For 12 crystals of space group R-3m, the table gives Young's modulus, elastic constant C11 and volume per atom. The values come from SevenNet-l3i5 calculations run in SevenNet 0.13.0. Not every crystal listed is known to be makeable. Calculations of this kind cannot decide that, and some exist only on paper.

<table>
<tr><th>crystal</th><th>Young's modulus (GPa)</th><th>C11 (GPa)</th><th>volume per atom (Å³)</th></tr>
<tr><td>AgHF2</td><td>13.5</td><td>46.13</td><td>14.9</td></tr>
<tr><td>Cs3K2AgSb2</td><td>13.7</td><td>21.90</td><td>43.6</td></tr>
<tr><td>NiIrSi4</td><td>42.6</td><td>155.41</td><td>14.6</td></tr>
<tr><td>Zr2TeS3</td><td>44.9</td><td>55.59</td><td>25.8</td></tr>
<tr><td>YAgF4</td><td>52.1</td><td>123.26</td><td>15.5</td></tr>
<tr><td>KBiF4</td><td>53.2</td><td>80.40</td><td>17.7</td></tr>
<tr><td>Mn2Ni4HgSi</td><td>65.4</td><td>177.38</td><td>12.7</td></tr>
<tr><td>Fe6SiSn</td><td>119.2</td><td>259.74</td><td>12.5</td></tr>
<tr><td>Hf2SiGe3N8</td><td>184.4</td><td>339.62</td><td>11.2</td></tr>
<tr><td>Y2ScInN4</td><td>242.1</td><td>314.66</td><td>13.5</td></tr>
<tr><td>CrMoC2</td><td>258.1</td><td>462.86</td><td>9.6</td></tr>
<tr><td>Hf2Ta3C5</td><td>413.2</td><td>492.58</td><td>11.7</td></tr>
</table>

Crystals with a higher elastic constant C11 mostly have a smaller volume per atom. KBiF4 and AgHF2 go against this: KBiF4 has the higher elastic constant C11 of the two (80.40 GPa against 46.13 GPa), yet its volume per atom is larger, 17.7 Å³ against 14.9 Å³. The volume per atom is largest for Cs3K2AgSb2 and smallest for CrMoC2, at 43.6 Å³ and 9.6 Å³ respectively.